# Results for crystals of space group Pmc2_1 that contain germanium: lattice parameter c and Young's modulus

The lattice parameter c and Young's modulus in this table rest on calculations with PET-OMat-S in UPET and cover 9 crystals of space group Pmc2_1 that contain germanium.

| crystal | c (Å) | Young's modulus (GPa) |
|---|---|---|
| Ni2SiGe | 5.3244 | 149 |
| CoPdGe2 | 5.5560 | 144 |
| PdIrGe2 | 5.6430 | 162 |
| PdPtGe2 | 5.7955 | 125 |
| ZrPdGe2 | 6.3585 | 104 |
| VMoGe4 | 6.3676 | 221 |
| TaVGe4 | 6.4037 | 204 |
| ZrPtGe2 | 6.4123 | 98 |
| Hf2SiGe | 6.9778 | 192 |

VMoGe4 shows the highest Young's modulus in the table, at 221 GPa, while ZrPtGe2 shows the lowest Young's modulus, at 98 GPa. The table reveals no clear link between the lattice parameter c and the Young's modulus.